### Point defects in crystals that contain sulfur: calculated maximum shift of a host atom and gap between filled and empty levels

Below are 6 point defects in crystals that contain sulfur. For each one, VASP calculations at the r2SCAN level give the maximum shift of a host atom and gap between filled and empty levels shown.

\begin{tabular}{lrrrr}
\hline
crystal & crystal structure & defect & max. shift of a host atom (Å) & gap between filled and empty levels (eV) \\
\hline
Cd3HgSeS3 & P3m1 & S-on-Hg antisite, cell of 32 atoms & 1.7 & 0.884 \\
Zn3SeS2 & P3m1 & Se interstitial, cell of 25 atoms & 1.5 & 1.593 \\
Ga4Se3S & – & Se-on-Ga antisite (site 4 of 4), sheet, cell of 32 atoms & 0.5 & 0.276 \\
HfSnS4 & Imma & H interstitial, cell of 25 atoms & 0.2 & 0.000 \\
RuS2 & Pa-3 & S-on-Ru antisite, cell of 24 atoms & 0.2 & 0.000 \\
ReSeS & F-43m & H interstitial, cell of 25 atoms & 0.1 & 0.000 \\
\hline
\end{tabular}

Sort the table by gap between filled and empty levels, and the maximum shift of a host atom mostly increases along with it. The Se interstitial in Zn3SeS2 and the S-on-Hg antisite in Cd3HgSeS3 go against the tendency. The gap between filled and empty levels of the Se interstitial in Zn3SeS2 is larger (1.593 eV, compared with 0.884 eV), and still its maximum shift of a host atom is smaller: 1.5 Å compared with 1.7 Å.